I ran PBE calculations in VASP 6.6.1 for 7 crystals that contain nitrogen and collected their mean nearest-neighbour distance, density of states near the Fermi level and density in the table below. The mean atomic mass in the table is not a calculated result. It follows directly from the chemical formula.

| crystal | structure | mean nearest-neighbour distance (Å) | mean atomic mass (u) | DOS within 0.2 eV of the Fermi level (states/eV per atom) | density (g/cm³) |
|---|---|---|---|---|---|
| Mn3InN | Pm-3m | 2.0994 | 58.7 | 0.9 | 8.4 |
| TiMo3N4 | P2/m | 2.1586 | 49.0 | 0.4 | 8.1 |
| ZrNbCrN3 | I4mm | 2.0896 | 46.4 | 0.4 | 7.1 |
| Nb3SiC2N2 | P-6m2 | 2.1399 | 44.9 | 0.3 | 7.0 |
| Al3WN4 | P-6m2 | 2.0637 | 40.1 | 0.2 | 7.3 |
| TiAlN | P31m | 2.0418 | 29.6 | 0.4 | 4.2 |
| Li2NCl | P-6m2 | 2.1324 | 15.8 | 0.2 | 2.0 |

In general, a higher mean atomic mass goes with a higher density in this set, with some exceptions. I find that ZrNbCrN3 and Al3WN4 break the tendency. ZrNbCrN3 has the higher mean atomic mass (46.4 u to 40.1 u), while its density, 7.1 g/cm³, is lower than that of Al3WN4, 7.3 g/cm³. No crystal in the table exceeds Mn3InN in density (8.4 g/cm³), and none falls below Li2NCl (2.0 g/cm³).

PBE usually gives volumes slightly larger than measured, and so densities slightly too low.